Films that contain tantalum, computed work function and surface energy

This table covers 14 films that contain tantalum. The columns give work function and surface energy, calculated with PBEsol in SIESTA 5.4.2.

```
crystal           crystal structure    film  work function (eV)  surface energy (J/m²)
TaP(11-20)                  WC type   8.3 Å               4.002                   2.95
Ta2NbSi2Ge4(001)               C222   6.7 Å               4.143                   2.10
Ta2WMo2(010)                   Fmmm   9.1 Å               4.402                   3.15
TaVN2(11-20)                  P-6m2   4.3 Å               3.821                   3.54
TaWMo(110)                     I4mm   4.5 Å               4.352                   3.38
Ta2AlCu(110)                   Pmmm   4.6 Å               4.568                   2.39
TaWMo3(010)                      Cm   6.7 Å               4.522                   3.44
LiTaO3(010)                    Cmcm  15.0 Å               5.153                   3.24
TaNbCN(11-20)                  R-3m   6.3 Å               3.717                   3.11
Ta3CN2(010)                    Amm2   4.6 Å               4.156                   3.68
Ta2Si3Ge(010)                  Amm2   9.3 Å               4.049                   2.36
Ta2WCN2(010)                   Amm2  17.5 Å               3.821                   3.75
TaNbC2(11-20)                 P-6m2   5.5 Å               3.887                   2.40
TaVO4(010)                     Cmmm  10.0 Å               4.672                   0.72
```

Here the work function says little about the surface energy. No clear trend is seen.